For 9 crystals of space group P-6 that contain oxygen, the density, formation energy and volume per atom were computed with PBE using VASP 6.6.1, and the results are collected in the following table. The column of mean atomic mass is given for reference and follows from the formula alone.

```
crystal    density (g/cm³)  formation energy (eV/atom)  volume per atom (Å³)  mean atomic mass (u)
BaSrH3NO6            3.674                     −1.5619                12.730                 28.16
ZrTi5O6              5.379                     −2.5753                10.974                 35.55
ZrCrO2               6.237                     −1.8211                11.662                 43.80
Zr5TiO6              6.583                     −2.6399                12.611                 50.00
ZrNbO2               7.231                     −2.1227                12.409                 54.03
ZrMoO2               7.508                     −1.6242                12.118                 54.79
TiWO2                9.853                     −1.3724                11.110                 65.93
ZrWO2               10.530                     −1.4205                12.106                 76.77
HfWO2               13.603                     −1.4032                12.034                 98.58
```

- The smallest volume per atom was calculated for ZrTi5O6, 10.974 Å³, whereas BaSrH3NO6 reaches the largest volume per atom in the set, 12.730 Å³.
- Within this set, the formation energy cannot be inferred from the volume per atom in any clear way.
- The 3 crystals that contain titanium have a mean volume per atom of 11.565 Å³, against 12.177 Å³ for the rest.